# Table of effective electron mass and estimated Vickers hardness for crystals that contain gallium

Listed below are 7 crystals that contain gallium with their effective electron mass and estimated Vickers hardness. These are calculated values, obtained with PBEsol in the unnamed code.

| crystal | electron mass (mₑ) | estimated Vickers hardness (GPa) |
|---|---|---|
| Al3GaIn2P6 (P31m) | 0.33 | 6.11 |
| Ga4SbAsP2 (I-4) | 0.06 | 6.64 |
| Ga6SbAsP4 (Cm) | 0.09 | 7.04 |
| Al2Ga3In2BP8 (Pm) | 0.34 | 7.10 |
| Ga5As2P3 (Imm2) | 0.08 | 7.39 |
| AlGaInN3 (Cc) | 0.18 | 13.57 |
| GaN (zinc blende) | 0.16 | 15.96 |

- The highest estimated Vickers hardness belongs to GaN (15.96 GPa), and the lowest estimated Vickers hardness to Al3GaIn2P6 (6.11 GPa).
- As far as this table shows, the estimated Vickers hardness gives no clear indication of the effective electron mass.
- Taking separately the 3 crystals that contain arsenic, I find a mean estimated Vickers hardness of 7.02 GPa, compared with 10.69 GPa for the other crystals.
- Although the estimated Vickers hardness of Ga6SbAsP4 and that of Al2Ga3In2BP8 are almost equal, at 7.04 GPa and 7.10 GPa, their effective electron mass differs clearly: 0.09 mₑ against 0.34 mₑ.